The table lists the distance to the site's neighbours and change in volume per atom of 9 point defects in crystals that contain selenium, calculated with PET-OMat-S in UPET.

```
crystal   crystal structure                      defect  mean distance to neighbours (Å)  change in volume (%)
KPt2Se3                R-3m  Au-doped, cell of 24 atoms                             2.65                   1.4
MgSe            zinc blende  Sb-doped, cell of 54 atoms                             2.80                   1.2
Sr5TeSe4               I4/m  As-doped, cell of 40 atoms                             3.11                   0.6
Sn3Te2Se              P-3m1  Sb-doped, cell of 24 atoms                             3.08                   0.3
CdSnSe2              P4/mmm  Al-doped, cell of 32 atoms                             2.68                  -0.2
MgCdSeS                P3m1  Ag-doped, cell of 36 atoms                             2.60                  -0.3
Pb4Te3Se             P4/mmm                    8.33% Sb                             3.20                  -0.5
SnPb5Se6               P2/m  In-doped, cell of 24 atoms                             3.01                  -1.3
TeSe                     C2   P-doped, cell of 36 atoms                             2.31                  -1.8
```

Compared across the table, change in volume per atom and distance to the site's neighbours follow no evident pattern. Values of change in volume per atom range from -1.8 % for P-doped TeSe to 1.4 % for Au-doped KPt2Se3.